Using SevenNet with SevenNet-l3i5, I calculated the minimum optical phonon frequency, lattice parameter c and mean nearest-neighbour distance of 6 crystals of space group I-42m that contain selenium, as listed below. The mean atomic mass was derived from the formula rather than from the runs.

| crystal | min. optical phonon at Γ (cm⁻¹) | mean atomic mass (u) | c (Å) | mean nearest-neighbour distance (Å) |
|---|---|---|---|---|
| HfSn3Se8 | −35 | 97.20 | 14.77 | 2.6733 |
| BaZrAl2Se6 | −152 | 75.63 | 10.46 | 2.6621 |
| NaMn2InSe4 | 50 | 70.45 | 11.79 | 2.6142 |
| ZrCdCu2Se4 | 34 | 80.83 | 11.74 | 2.5066 |
| TiCdCu2Se4 | 40 | 75.41 | 11.43 | 2.4737 |
| Al4SeCN2 | 157 | 28.37 | 9.39 | 2.0014 |

There was a general tendency for a higher minimum optical phonon frequency to go with a lower mean atomic mass. HfSn3Se8 and BaZrAl2Se6 did not fit this. The minimum optical phonon frequency of HfSn3Se8 was higher (−35 cm⁻¹ against −152 cm⁻¹), but its mean atomic mass was higher, 97.20 u against 75.63 u. In terms of minimum optical phonon frequency, Al4SeCN2 was at the top with 157 cm⁻¹ and BaZrAl2Se6 at the bottom with −152 cm⁻¹.

Where the phonon table showed a negative frequency, this was the usual way of writing an imaginary frequency, and it showed that the structure was not stable in this form.